Values of surface energy, work function and mean nearest-neighbour distance for 6 films that contain nickel are given below. They were computed with Quantum ESPRESSO using PBE.

| crystal | crystal structure | film | surface energy (J/m²) | work function (eV) | mean nearest-neighbour distance (Å) |
|---|---|---|---|---|---|
| CoNi2Si6(100) | I4/mmm | 5.7 Å | 1.496 | 4.9 | 2.3187 |
| TiNiSi(110) | half-Heusler | 5.9 Å | 2.353 | 4.2 | 2.3416 |
| VNi2(100) | Immm | 3.8 Å | 2.568 | 4.5 | 2.3793 |
| CoNiCu(010) | Imm2 | 5.4 Å | 2.092 | 4.8 | 2.4735 |
| NiCu6(100) | C2/m | 8.4 Å | 1.523 | 4.6 | 2.4926 |
| NiPd(11-20) | R-3m | 6.7 Å | 1.683 | 4.5 | 2.5199 |

The largest value of mean nearest-neighbour distance belongs to NiPd(11-20) (2.5199 Å), the smallest to CoNi2Si6(100) (2.3187 Å). Mean nearest-neighbour distance and work function show no clear relation in this table.